# Crystals of space group P-6m2: Fermi velocity and electron mean free path at 300 K

The following table contains calculated values of Fermi velocity and electron mean free path at 300 K for 10 crystals of space group P-6m2. The calculations were carried out in the unnamed code with r2SCAN.

| crystal | mean Fermi velocity (×10⁵ m/s) | electron mean free path at 300 K (nm) |
|---|---|---|
| Mo2SiC | 4.5 | 6.96 |
| PtIr3 | 4.3 | 2.86 |
| Ir3Mo | 4.9 | 5.14 |
| LaAlSi | 4.4 | 13.68 |
| SrCdSi | 4.3 | 5.13 |
| LaAlGa | 4.9 | 4.67 |
| TaMoC2 | 3.8 | 3.24 |
| Mo2AlC | 3.7 | 4.35 |
| AlMoC2 | 8.0 | 14.98 |
| W2SiC | 5.1 | 8.37 |

For AlMoC2, the electron mean free path at 300 K is longest in the table, at 14.98 nm. For PtIr3, it is shortest, at 2.86 nm. When the crystals are compared in pairs, the one with the longer electron mean free path at 300 K usually also has the higher Fermi velocity. Not all crystals follow the trend, as LaAlSi and Ir3Mo show. The electron mean free path at 300 K is longer for LaAlSi (13.68 nm versus 5.14 nm), but the Fermi velocity of LaAlSi, 4.4 ×10⁵ m/s, is lower than that of Ir3Mo, 4.9 ×10⁵ m/s. Another exception is seen when Mo2AlC is compared with PtIr3. Although the electron mean free path at 300 K of Mo2AlC is longer (4.35 nm versus 2.86 nm), the Fermi velocity of Mo2AlC is lower, with 3.7 ×10⁵ m/s against 4.3 ×10⁵ m/s. A mean electron mean free path at 300 K of 9.42 nm is found for the 4 crystals that contain aluminium, and one of 5.28 nm for all the others.